These 10 point defects in crystals that contain lithium are listed with their change in volume per atom, distance to the site's neighbours and substitution energy, which we calculated with SevenNet-0 in SevenNet.

\begin{tabular}{lrrrrr}
\hline
crystal & crystal structure & defect & change in volume (\%) & mean distance to neighbours (Å) & substitution energy (eV) \\
\hline
Na5Li3 & Im-3m & Hf-doped, cell of 32 atoms & -3.191 & 3.3442 & 3.08 \\
LiInO & P4/mmm & N-doped, cell of 24 atoms & -0.323 & 2.1608 & 4.11 \\
LiPb2BiO6 & R3 & Hf-doped, cell of 30 atoms & -0.894 & 2.1019 & -7.75 \\
Li3Sb & P6\_3/mmc & Pb-doped, cell of 24 atoms & 2.571 & 3.0833 & 1.18 \\
Li2NbOsO6 & R-3 & Bi-doped, cell of 40 atoms & 2.946 & 2.2778 & 5.21 \\
LiMg7 & P-6m2 & Cd-doped, +0.5\% biaxial strain in the (0001) plane, cell of 24 atoms & -0.686 & 3.1512 & -0.28 \\
LiF & I4/mmm & Cd-doped, +0.5\% biaxial strain in the (001) plane, cell of 32 atoms & 7.644 & 2.3241 & 4.74 \\
Li3Al2 & R-3m & Fe-doped, +1\% biaxial strain in the (0001) plane, cell of 35 atoms & -0.656 & 2.8784 & 1.09 \\
Li4HN & I4\_1/a & O-doped, cell of 24 atoms & -2.006 & 2.0595 & -3.70 \\
LiSc2Pt & Heusler & Ti-doped, cell of 32 atoms & -0.852 & 2.7559 & 0.39 \\
\hline
\end{tabular}

- Crystals with a larger change in volume per atom tend to have a higher substitution energy as well, though not in every case.
- Compare Cd-doped LiMg7 and Hf-doped Na5Li3. The change in volume per atom of Cd-doped LiMg7 is larger (-0.686 % against -3.191 %), but its substitution energy is lower (-0.28 eV against 3.08 eV).
- The substitution energy spans from Hf-doped LiPb2BiO6, at -7.75 eV, to Bi-doped Li2NbOsO6, at 5.21 eV.

The defect energies are for neutral defects, with atoms exchanged with the pure elements.